Films with (10-10) faces that contain sulfur: ionisation energy, band gap and electron affinity

For 6 films with (10-10) faces that contain sulfur, we calculated ionisation energy, band gap and electron affinity with PBEsol, using GPAW 26.7.0. The results are given in the following table. The crystal structures used here had been relaxed beforehand with PBE.

| crystal | crystal structure | film | ionisation energy (eV) | band gap (eV) | electron affinity (eV) |
|---|---|---|---|---|---|
| Zn4TeS3(10-10) | – | 13 Å, Te at the surface | 4.5 | 0.730 | 3.8 |
| PbSnS2(10-10) | R-3m | 7.3 Å | 5.1 | 0.759 | 4.3 |
| Cd3Te2S(10-10) | – | 12 Å, S at the surface | 5.7 | 0.945 | 4.7 |
| Zn4S3O(10-10) | – | 13 Å, O at the surface | 5.7 | 1.519 | 4.2 |
| Zn4SeS3(10-10) | – | 13 Å, Se at the surface | 5.6 | 1.666 | 3.9 |
| ZnS(10-10) | wurtzite | 16.7 Å | 6.0 | 2.045 | 4.0 |

When the crystals are compared pairwise, the one with the larger band gap mostly has the higher ionisation energy too. Not every pair follows the rule. For Zn4SeS3(10-10) the band gap is 1.666 eV and for Cd3Te2S(10-10) it is 0.945 eV, yet the ionisation energy of Zn4SeS3(10-10) (5.6 eV) is lower than that of Cd3Te2S(10-10) (5.7 eV).